## Defect formation energy and gap between filled and empty levels across point defects in crystals that contain cadmium

I ran PBEsol calculations in GPAW for 18 point defects in crystals that contain cadmium, and the table collects their defect formation energy and gap between filled and empty levels.

| crystal | crystal structure | defect | defect formation energy (eV) | gap between filled and empty levels (eV) |
|---|---|---|---|---|
| Mg2ZnCdO4 | P3m1 | Mg vacancy (site 2 of 2), cell of 31 atoms | 8.01 | 0.00 |
| ZnCdW2O8 | P2 | O vacancy (site 4 of 4), cell of 23 atoms | 4.59 | 1.65 |
| Al2CdSe4 | I-4 | Al vacancy (site 1 of 2), cell of 34 atoms | 4.09 | 0.28 |
| In2CdO4 | spinel | O vacancy, cell of 27 atoms | 3.69 | 0.20 |
| Zn3Cd3SeS5 | P3m1 | S vacancy (site 3 of 5), cell of 35 atoms | 3.23 | 1.18 |
| ZnCd3Se2S2 | R3m | S vacancy (next to 3 Cd and 1 Zn), cell of 31 atoms | 3.18 | 1.00 |
| ZnCd5O6 | P-3m1 | O vacancy (site 1 of 3), cell of 35 atoms | 2.93 | 0.00 |
| MgCdTe2 | P3m1 | Cd vacancy, cell of 35 atoms | 2.87 | 0.00 |
| Cd3Se2S | P3m1 | Se vacancy (site 1 of 4), cell of 35 atoms | 2.65 | 0.91 |
| Zn2CdSeS2 | I-4m2 | Cu interstitial, cell of 31 atoms | 2.30 | 0.00 |
| TiCdSb2S6 | R3 | Sb vacancy (site 2 of 2), cell of 29 atoms | 2.19 | 0.00 |
| CdHgSeS | R3m | S vacancy, cell of 27 atoms | 2.18 | 0.83 |
| MgCd2AsP | P3m1 | Mg vacancy, cell of 29 atoms | 2.07 | 0.00 |
| CdHgS2 | Cm | Hg interstitial, −2.4% biaxial strain in the (10-10) plane, cell of 33 atoms | 1.77 | 0.62 |
| Cd2SeS | P3m1 | Cu interstitial, cell of 37 atoms | 1.74 | 0.00 |
| CdTe | wurtzite | Te-on-Cd antisite, cell of 36 atoms | 1.53 | 0.49 |
| Cd5HgTeSe5 | P3m1 | Te-on-Se antisite (site 5 of 5), cell of 36 atoms | 0.41 | 0.00 |
| Zn2CdHgS4 | P3m1 | Zn-on-Cd antisite, cell of 32 atoms | −0.42 | 0.71 |

I looked for a link between gap between filled and empty levels and defect formation energy here and did not find a clear one. I treat the defects as neutral, with energies given for atoms exchanged with the pure elements.